For 13 crystals that contain aluminium, the mean nearest-neighbour distance, effective hole mass and effective electron mass were computed at the LDA level with CP2K. The table gives the results.

```
crystal      structure  mean nearest-neighbour distance (Å)  hole mass (mₑ)  electron mass (mₑ)
AlPO4             Pnma                                 1.57            1.71                0.48
Sc2AlInN4         R-3m                                 2.17            0.64                0.51
Al4Te2SeS           Pm                                 2.44            0.54                0.49
Al3GaIn2N6        P31m                                 1.92            0.51                0.20
AlGaAg2S4          I-4                                 2.31            0.48                0.17
Al2SeS          P6_3mc                                 2.36            0.47                0.47
CaAlAsO         P6_3mc                                 2.06            0.33                0.30
Al7As5P2           R3m                                 2.40            0.28                0.34
Al2GaIn2P5          Cm                                 2.38            0.25                0.34
Al2GaBAs4         Pmm2                                 2.32            0.20                0.42
Al2InAs3          Imm2                                 2.46            0.18                0.08
GaAlSb2           P3m1                                 2.63            0.11                0.08
Al2GaIn2As5       Imm2                                 2.47            0.10                0.04
```

The table shows a tendency for the effective hole mass to drop as the mean nearest-neighbour distance rises. Compare Al4Te2SeS and CaAlAsO: the mean nearest-neighbour distance is 2.44 Å for Al4Te2SeS and 2.06 Å for CaAlAsO, while the effective hole mass is 0.54 mₑ and 0.33 mₑ. Against the tendency, the effective hole mass of Al4Te2SeS is larger. The effective hole mass is largest for AlPO4 at 1.71 mₑ and smallest for Al2GaIn2As5 at 0.10 mₑ. The mean effective hole mass is 0.75 mₑ for the 3 crystals that contain phosphorus and 0.36 mₑ for the remaining ones.

It remains open from these calculations whether all of the crystals can be made, since some exist only on paper.